A table of band gaps on the k-point mesh for crystals that contain fluorine

This table summarizes band gaps on the k-point mesh of 16 crystals that contain fluorine, as computed at the r2SCAN level with VASP 6.6.1. The structures used here come from relaxations with PBE+U. A gap below 0.1 eV counts as zero. No calculation enters the mean atomic mass, which is fixed by the formula.

| crystal | gap on the k-point mesh (eV) | mean atomic mass (u) |
|---|---|---|
| FeCuF4 (Pbcn) | 0.00 | 32.6 |
| VCuAg6F12 (R-3) | 0.00 | 49.5 |
| LiScCoF6 (P4_2nm) | 1.99 | 25.0 |
| Ba2Sr2Co3F14 (P-62m) | 1.32 | 42.5 |
| NiP2F12 (I-42d) | 2.82 | 23.2 |
| V4Co3O6F6 (C2) | 0.35 | 31.1 |
| Cr4Cd3O6F6 (I-43m) | 1.72 | 39.7 |
| MnCrO3F2 (Cmcm) | 0.00 | 27.6 |
| K2FeCoF7 (Imma) | 0.62 | 29.6 |
| SrMnCuF7 (C2) | 1.04 | 33.9 |
| LiV3O2F6 (P2_1/c) | 0.30 | 25.5 |
| Cs2RbFeF5 (P4/mbm) | 2.19 | 55.8 |
| Zr2MnAu2F14 (C2/m) | 0.00 | 47.2 |
| NaCrF4 (P2_1/c) | 2.76 | 25.2 |
| Cs2RbVF7 (P4/mbm) | 0.78 | 48.7 |
| BaLiMnF6 (Cc) | 1.05 | 34.8 |

Nearly the same mean atomic mass (25.5 u, 25.2 u) does not imply similar band gap on the k-point mesh, as LiV3O2F6 (0.30 eV) and NaCrF4 (2.76 eV) show. Across these crystals, band gap on the k-point mesh does not follow mean atomic mass in any evident way. A mean band gap on the k-point mesh of 0.36 eV is found for the 4 crystals that contain vanadium. The remaining crystals average 1.29 eV.